# Substitution energy and distance to the site's neighbours of point defects in crystals that contain vanadium

Below are the substitution energy and distance to the site's neighbours of 6 point defects in crystals that contain vanadium. All values come from PBEsol calculations run in VASP.

```
crystal  crystal structure                      defect  substitution energy (eV)  mean distance to neighbours (Å)
V3Al                 Pm-3n  Pb-doped, cell of 32 atoms                       1.2                            2.786
VO2               P4_2/mnm   W-doped, cell of 24 atoms                       0.9                            1.928
VFeN2                P-4m2  Cr-doped, cell of 32 atoms                       0.9                            1.845
ZrV2           cubic Laves  Hf-doped, cell of 24 atoms                      -0.1                            3.024
Ti3VO8                Cmmm  Sc-doped, cell of 24 atoms                      -0.5                            2.067
Mg3VN3                Cmcm   O-doped, cell of 28 atoms                      -2.4                            1.909
```

The highest substitution energy in the table belongs to Pb-doped V3Al, at 1.2 eV, and the lowest to O-doped Mg3VN3, at -2.4 eV. Within this table, the substitution energy does not follow the distance to the site's neighbours in any clear way. The distance to the site's neighbours hardly differs between W-doped VO2 (1.928 Å) and O-doped Mg3VN3 (1.909 Å), while the substitution energy does: 0.9 eV against -2.4 eV. The defects are in the neutral charge state, and their energies are given for exchange of atoms with the pure elements.